For 17 point defects in crystals that contain oxygen, maximum shift of a host atom, outward shift of the neighbours and defect formation energy were calculated with MACE-MPA-0+D3(BJ), using MACE. The results are collected below.

```
crystal,crystal structure,defect,max. shift of a host atom (Å),mean outward shift of neighbours (Å),defect formation energy (eV)
BaSrTi2O6,Pmm2,"O vacancy (site 1 of 4), cell of 29 atoms",0.23,0.1,5.26
MgZnCdO3,P3m1,"Zn vacancy, cell of 23 atoms",0.13,0.1,4.40
NaScO2,R-3m,"Sc vacancy, cell of 27 atoms",0.24,0.2,13.42
Al2GaInO6,R3,"Ga-on-Al antisite (site 2 of 2), cell of 40 atoms",0.07,0.1,2.96
ZnO,wurtzite,"Zn vacancy, cell of 35 atoms",0.32,0.2,4.49
Ca4BiPO,I4mm,"P vacancy, cell of 34 atoms",0.28,0.1,4.09
In2Ge2O7,Fd-3m,"In vacancy, cell of 43 atoms",0.13,0.1,7.32
Sc2Si2O7,C2/m,"Sc vacancy, cell of 32 atoms",0.71,0.4,13.94
MgZnO2,R-3m,"Mg vacancy, −1.6% biaxial strain in the (0001) plane, cell of 27 atoms",0.17,0.2,6.54
ZnCdSn2O6,R3,"Zn vacancy, cell of 39 atoms",0.16,0.1,4.90
Zn2Sn3O8,P6_3mc,"Sn vacancy, cell of 25 atoms",0.62,0.1,9.96
ThZrTiO6,Cm,"Th vacancy, cell of 35 atoms",0.70,0.3,17.44
Bi2SO2,I4/mmm,"S-on-Bi antisite, cell of 25 atoms",0.59,-0.2,2.28
Mg3ZnO4,P4/mmm,"O vacancy (site 3 of 3), +1.6% biaxial strain in the (001) plane, cell of 31 atoms",0.31,0.0,6.15
MgZnCd2O4,R3m,"Mg-on-Cd antisite (site 2 of 2), cell of 32 atoms",0.22,-0.2,-3.44
La3NbO7,Cmcm,"Nb vacancy, cell of 43 atoms",0.36,0.2,15.66
TiO2,P4_2/mnm,"Ti vacancy, −1.2% biaxial strain in the (001) plane, cell of 23 atoms",0.96,0.3,13.31
```

At 17.44 eV, the defect formation energy of the Th vacancy in ThZrTiO6 is the highest in the table. At −3.44 eV, that of the Mg-on-Cd antisite in MgZnCd2O4 is the lowest. Crystals with larger outward shifts of the neighbours mostly have higher defect formation energies as well. The Zn vacancy in ZnO and the Sn vacancy in Zn2Sn3O8 go against this. The Zn vacancy in ZnO has the larger outward shift of the neighbours (0.2 Å against 0.1 Å), yet its defect formation energy, 4.49 eV, is lower than that of the Sn vacancy in Zn2Sn3O8, 9.96 eV. Splitting the table by whether the crystals contain cadmium gives a mean defect formation energy of 1.95 eV for those 3 and 8.77 eV for the others.

All defects are treated as neutral. Their energies refer to exchange of atoms with the pure elements.